Table of crystals of space group R32 with formation energy, lattice parameter c, mean nearest-neighbour distance and maximum atomic spin moment

The table lists the formation energy, lattice parameter c, mean nearest-neighbour distance and maximum atomic spin moment of 9 crystals of space group R32. All values were calculated with PBE in the unnamed plane-wave code.

| crystal | formation energy (eV/atom) | c (Å) | mean nearest-neighbour distance (Å) | max. spin moment of an atom (μB) |
|---|---|---|---|---|
| Zr3Mn3Bi2 | 0.0935 | 8.905 | 2.7858 | 2.735 |
| Sr3EuSi8 | −0.3785 | 11.332 | 2.6709 | 6.781 |
| VInO3 | −1.8080 | 14.071 | 2.0542 | 1.511 |
| BaHfTi2O6 | −2.8322 | 13.626 | 2.0403 | 0.524 |
| HfTi2PbO6 | −2.4552 | 13.217 | 2.0374 | 0.498 |
| SrZrTi2O6 | −2.9079 | 13.322 | 2.0372 | 0.519 |
| SrHfTi2O6 | −2.8912 | 13.219 | 2.0270 | 0.487 |
| LaTiAl2O6 | −2.8986 | 13.088 | 1.9685 | 0.741 |
| TiAl2BiO6 | −2.2826 | 12.990 | 1.9650 | 0.738 |

The maximum atomic spin moment ranges from 0.487 μB for SrHfTi2O6 to 6.781 μB for Sr3EuSi8. As a rule, a larger maximum atomic spin moment goes with a higher formation energy in this table. An exception is LaTiAl2O6. Its maximum atomic spin moment of 0.741 μB is larger than the 0.498 μB of HfTi2PbO6. Its formation energy of −2.8986 eV/atom is lower than the −2.4552 eV/atom of HfTi2PbO6. Take the 6 crystals that contain titanium. Their maximum atomic spin moments average 0.585 μB. The remaining crystals average 3.676 μB.